## Calculated band gap and effective electron mass of crystals that contain sulfur

For 9 crystals that contain sulfur, the band gap and effective electron mass were calculated with LDA in VASP and are given in the table. The mean atomic mass column follows directly from each formula.

| crystal | band gap (eV) | electron mass (mₑ) | mean atomic mass (u) |
|---|---|---|---|
| Zn5CdHg2S8 (Pm) | 0.89 | 0.1 | 68.56 |
| Mg5Te4S (R3m) | 1.78 | 0.2 | 66.40 |
| FeAsS (P2_1/c) | 0.80 | 2.7 | 54.28 |
| MgZnCd4SeS5 (Pm) | 1.25 | 0.1 | 64.88 |
| MgZn4S5 (R3m) | 2.20 | 0.2 | 44.61 |
| Bi2Sb2Te2Se3S (Cm) | 0.37 | 0.1 | 118.57 |
| In2S3 (I4_1/amd) | 0.95 | 0.2 | 65.16 |
| W2Se3S (P3m1) | 0.77 | 0.4 | 106.11 |
| Ga4In4Se7S (P3m1) | 0.39 | 0.1 | 82.69 |

- The largest band gap in the table belongs to MgZn4S5 (2.20 eV), the smallest to Bi2Sb2Te2Se3S (0.37 eV).
- The tendency is clear but not strict: a higher mean atomic mass usually means a smaller band gap.
- An exception: Mg5Te4S, with mean atomic mass 66.40 u, has a band gap of 1.78 eV, while FeAsS, with mean atomic mass 54.28 u, has 0.80 eV. So Mg5Te4S has the higher mean atomic mass, but its band gap is larger.
- Mg5Te4S (mean atomic mass 66.40 u) and In2S3 (mean atomic mass 65.16 u) are close in mean atomic mass but differ clearly in band gap, 1.78 eV against 0.95 eV.
- The 3 crystals that contain magnesium have a mean band gap of 1.74 eV, the others one of 0.70 eV.